**The Young's modulus and lattice thermal conductivity at 300 K of crystals of two elements from calculation**

Here we turn to 6 crystals of two elements. Their Young's modulus and lattice thermal conductivity at 300 K, as listed in the table, come from calculations with PET-MAD-S 1.6 performed in UPET 0.3.1.

| crystal | structure | Young's modulus (GPa) | lattice thermal conductivity at 300 K (W/(m K)) |
|---|---|---|---|
| Cu2O | Pn-3m | 27 | 4.40 |
| AuP2 | P2_1/c | 95 | 3.34 |
| Mg2Si | antifluorite | 117 | 11.32 |
| SiGe | P-6m2 | 122 | 83.09 |
| SiO2 | I4_1/amd | 403 | 77.92 |
| SiO2 | rutile | 530 | 74.54 |

Broadly speaking, Young's modulus and lattice thermal conductivity at 300 K move together: the crystals whose Young's modulus is higher mostly show a higher lattice thermal conductivity at 300 K. A comparison of SiO2 (rutile) with SiGe runs the other way. With 530 GPa against 122 GPa, the Young's modulus of SiO2 (rutile) is higher, while its lattice thermal conductivity at 300 K, 74.54 W/(m K) against 83.09 W/(m K), is lower. Averaged over the 3 crystals that contain oxygen, the Young's modulus is 320 GPa, whereas the others average 111 GPa.